## Crystals of space group P6_3/mmc compared by Poisson's ratio and shear modulus

Each row is one of 6 crystals of space group P6_3/mmc, with its calculated Poisson's ratio and shear modulus. The method was optB88-vdW, and the program was SIESTA 5.4.2.

```
crystal  Poisson's ratio  shear modulus (GPa)
WSe2              0.2148                   37
WTe2              0.2331                   37
BP                0.2337                   48
MoTe2             0.2390                   22
GaP               0.2862                   21
RbZnCl3           0.3630                    7
```

Where the shear modulus is higher, the Poisson's ratio is mostly lower. Exceptions exist. Take BP: its shear modulus, 48 GPa, is higher than that of WSe2, 37 GPa. Yet its Poisson's ratio, 0.2337, is higher than that of WSe2, 0.2148. No crystal in the table exceeds BP in shear modulus, at 48 GPa. None falls below RbZnCl3, at 7 GPa.